Listed below are 10 point defects in crystals that contain selenium with their change in volume per atom and maximum gap near the Fermi level, as obtained from r2SCAN+D3(BJ)-ATM calculations in the unnamed code.

| crystal | crystal structure | defect | change in volume (%) | max. gap near the Fermi level (eV) |
|---|---|---|---|---|
| InBi3Se6 | Cm | Hf-doped, cell of 30 atoms | -0.4 | 0.705 |
| Bi2Se3 | R-3m | Te-doped, cell of 35 atoms | 0.9 | 0.716 |
| BiSbTe2Se | P-1 | P-doped, cell of 30 atoms | -1.9 | 0.545 |
| InSe | P-6m2 | Te-doped, cell of 32 atoms | 1.5 | 0.830 |
| RuPSe | P2_1/c | 8.33% Te | 2.3 | 0.230 |
| MoSeS | R3m | Br-doped, −3% biaxial strain in the (0001) plane, cell of 36 atoms | 0.8 | 1.144 |
| Mo4Se3S5 | P3m1 | As-doped, cell of 36 atoms | -0.6 | 0.396 |
| In4SeS3 | Pm | N-doped, cell of 32 atoms | -4.5 | 1.225 |
| Ga2CuAgTe2Se2 | C2 | Sb-doped, cell of 40 atoms | -0.1 | 0.477 |
| K3NaSe2O8 | P-3m1 | Nb-doped, cell of 42 atoms | 2.2 | 4.506 |

The maximum gap near the Fermi level is largest for Nb-doped K3NaSe2O8 (4.506 eV) and smallest for RuPSe with 8.33% Te (0.230 eV). No clear relation between maximum gap near the Fermi level and change in volume per atom is seen in this table.